The table lists the Debye temperature and elastic constant C11 of 10 crystals of the CsCl type, calculated with r2SCAN+rVV10 in VASP. Values of the mean atomic mass were not calculated but follow from the composition stated in the formula.

| crystal | mean atomic mass (u) | elastic Debye temperature (K) | C11 (GPa) |
|---|---|---|---|
| AlCo | 42.96 | 681.7 | 338.4 |
| AlRu | 64.03 | 543.6 | 356.8 |
| AlRh | 64.95 | 512.3 | 337.6 |
| MnRh | 78.92 | 431.4 | 283.6 |
| HfRu | 139.78 | 368.3 | 421.8 |
| MgAg | 66.09 | 298.2 | 94.5 |
| ZrCu | 77.39 | 253.4 | 150.8 |
| MgAu | 110.64 | 234.5 | 117.5 |
| RbAu | 141.22 | 123.4 | 27.5 |
| CsAu | 164.94 | 110.8 | 24.6 |

The highest and lowest values of the elastic constant C11 are those of HfRu (421.8 GPa) and CsAu (24.6 GPa). In general, the elastic constant C11 is higher where the Debye temperature is higher. AlCo and HfRu are one exception. AlCo has the higher Debye temperature of the two, 681.7 K compared with 368.3 K, while its elastic constant C11, 338.4 GPa, is lower than that of HfRu, 421.8 GPa. For the 3 crystals that contain gold, the elastic constant C11 averages 56.5 GPa. The remaining crystals average 283.4 GPa.